**Substitution energy and distance to the site's neighbours in gallium-doped crystals from calculations**

The table below gives the substitution energy and distance to the site's neighbours for 9 gallium-doped crystals. All numbers come from PET-OMAD-S calculations run in UPET.

```
crystal,crystal structure,defect,substitution energy (eV),mean distance to neighbours (Å)
Al5Mo,P6_322,"Ga-doped, cell of 36 atoms",0.36,2.786
AlMo3,Pm-3n,"Ga-doped, cell of 32 atoms",0.16,2.750
Li3Au,Fm-3m,"Ga-doped, cell of 32 atoms",-0.26,2.685
Ge3Sn,Fmm2,"Ga-doped, cell of 32 atoms",-0.13,2.470
SiGe5,R3,"Ga-doped, cell of 24 atoms",0.03,2.431
Si7Ge,Pmm2,"Ga-doped, cell of 32 atoms",0.27,2.374
MgZn2S3,P3m1,"Ga-doped, +1% biaxial strain in the (0001) plane, cell of 24 atoms",1.13,2.330
ZrSiC2,P3m1,"Ga-doped, cell of 36 atoms",1.67,2.101
ZrB2,P6/mmm,"Ga-doped, cell of 24 atoms",2.60,2.003
```

Crystals with a larger distance to the site's neighbours tend to have a lower substitution energy. This is a general trend and not a strict rule. The trend does not hold for Ga-doped Al5Mo and Ga-doped Ge3Sn. Ga-doped Al5Mo has a distance to the site's neighbours of 2.786 Å, while Ga-doped Ge3Sn has 2.470 Å. However, Ga-doped Al5Mo has a substitution energy of 0.36 eV, which is higher than the -0.13 eV of Ga-doped Ge3Sn. The largest distance to the site's neighbours in the table belongs to Ga-doped Al5Mo (2.786 Å). The smallest distance to the site's neighbours belongs to Ga-doped ZrB2 (2.003 Å). The defects are neutral. Their energies are for atoms exchanged with the pure elements.